This table holds the density, maximum zone-centre phonon frequency without LO shift and volume per atom of 10 crystals that contain carbon. All values were computed in UPET at the PET-OMat-S level.

| crystal | structure | density (g/cm³) | max. phonon at Γ, no LO shift (cm⁻¹) | volume per atom (Å³) |
|---|---|---|---|---|
| Ir2B3C | Pmn2_1 | 11.3 | 1018.6 | 10.498 |
| LuNbC2 | R-3m | 9.5 | 657.1 | 12.730 |
| ScAuC | P6_3mc | 9.2 | 453.8 | 15.324 |
| Hf3Al2Pb3C2 | P-4m2 | 9.0 | 591.4 | 22.741 |
| Ge3Pb4C | Amm2 | 7.4 | 393.4 | 29.727 |
| Nb4V2C3N3 | P3m1 | 7.2 | 654.1 | 10.534 |
| NbSiCN | R3m | 6.3 | 713.6 | 9.724 |
| Ti3CN2 | C2/m | 5.2 | 682.7 | 9.801 |
| Si5SnC6 | R3 | 4.0 | 837.2 | 11.358 |
| MgAlB2C2 | Pmm2 | 2.5 | 1285.9 | 10.699 |

Of the crystals in the table, MgAlB2C2 has the highest maximum zone-centre phonon frequency without LO shift, 1285.9 cm⁻¹, and Ge3Pb4C the lowest, 393.4 cm⁻¹. Sorting by maximum zone-centre phonon frequency without LO shift roughly sorts by volume per atom as well, but in the opposite direction. One case against the tendency: MgAlB2C2 has a maximum zone-centre phonon frequency without LO shift of 1285.9 cm⁻¹ and NbSiCN one of 713.6 cm⁻¹, but the volume per atom of MgAlB2C2 (10.699 Å³) is larger than that of NbSiCN (9.724 Å³).